Crystals that contain chlorine: net spin moment per atom and band gap

Listed below are 15 crystals that contain chlorine. Their net spin moment per atom and band gap were calculated in VASP with HSE06. The structures used had been relaxed with PBE. The mean atomic mass is not calculated but taken from the formula.

| crystal | structure | mean atomic mass (u) | net moment per atom (μB) | band gap (eV) |
|---|---|---|---|---|
| Na2MnCl4 | Pbam | 34.67 | 0.71 | 5.1 |
| K2OsBrCl5 | I4mm | 58.40 | 0.22 | 0.0 |
| K2ReCl6 | Fm-3m | 53.01 | 0.33 | 2.9 |
| MnClF | half-Heusler | 36.46 | 1.67 | 5.2 |
| MnNiCl4 | Cmmm | 42.57 | 0.50 | 2.8 |
| NdClO | Cmme | 65.23 | 0.00 | 4.7 |
| K2ReI3Cl3 | Fmm2 | 83.50 | 0.33 | 2.2 |
| Mn2BiCl | P-6m2 | 88.58 | 0.00 | 0.2 |
| Cs2ReCl6 | Fm-3m | 73.86 | 0.33 | 3.0 |
| K2ReICl5 | I4mm | 63.17 | 0.33 | 2.7 |
| CoH4BrClO2 | Cm | 23.37 | 0.33 | 4.1 |
| MnH4Cl2O2 | C2/m | 17.99 | 0.56 | 5.0 |
| K3Mn2Cl7 | I4/mmm | 39.61 | 0.83 | 4.1 |
| TiBrCl | P4/nmm | 54.41 | 0.67 | 3.3 |
| MnH4BrClO2 | Cm | 22.92 | 0.56 | 4.6 |

7 crystals contain manganese. Their mean net spin moment per atom is 0.69 μB, that of the others 0.32 μB. Where mean atomic mass is higher, net spin moment per atom is mostly smaller. Against the trend, TiBrCl has a higher mean atomic mass than CoH4BrClO2, 54.41 u against 23.37 u, while its net spin moment per atom of 0.67 μB is larger than the 0.33 μB of CoH4BrClO2.